Comparing elastic constant C12 and density in crystals of space group P-3m1 that contain tin

Here we look at 12 crystals of space group P-3m1 that contain tin. For each one, the table gives the elastic constant C12 and density, calculated with MACE-MPA-0 using MACE 0.3.16.

```
crystal       C12 (GPa)  density (g/cm³)
Ni4Ag2Au3Sn3        105             11.8
Ni3AuSn2            130             11.1
CuPtSn2              75             10.2
NiAu2PdSn4           76             10.1
Mn3Ga2Co6Sn         107              8.7
CoCu2Pd3Sn6          84              8.6
CoAgSn2              55              8.4
CoNi3Cu2Sn6          84              8.3
Ba3ZrSn2O9           80              6.6
LiNiSn2              34              6.1
Sn3Te2S              28              5.9
Cu2GeSnO4            67              5.8
```

The crystal with the highest elastic constant C12 is Ni3AuSn2 (130 GPa), and the one with the lowest elastic constant C12 is Sn3Te2S (28 GPa). The density and the elastic constant C12 tend to go together here. In most cases, a crystal whose density is higher also has an elastic constant C12 that is higher, although there can be exceptions. CuPtSn2 does not follow this pattern. Its density of 10.2 g/cm³ is higher than the 8.3 g/cm³ of CoNi3Cu2Sn6, yet its elastic constant C12, 75 GPa, is lower than that of CoNi3Cu2Sn6 (84 GPa). On average, the elastic constant C12 is 104 GPa for the 3 crystals that contain gold and 68 GPa for all the others.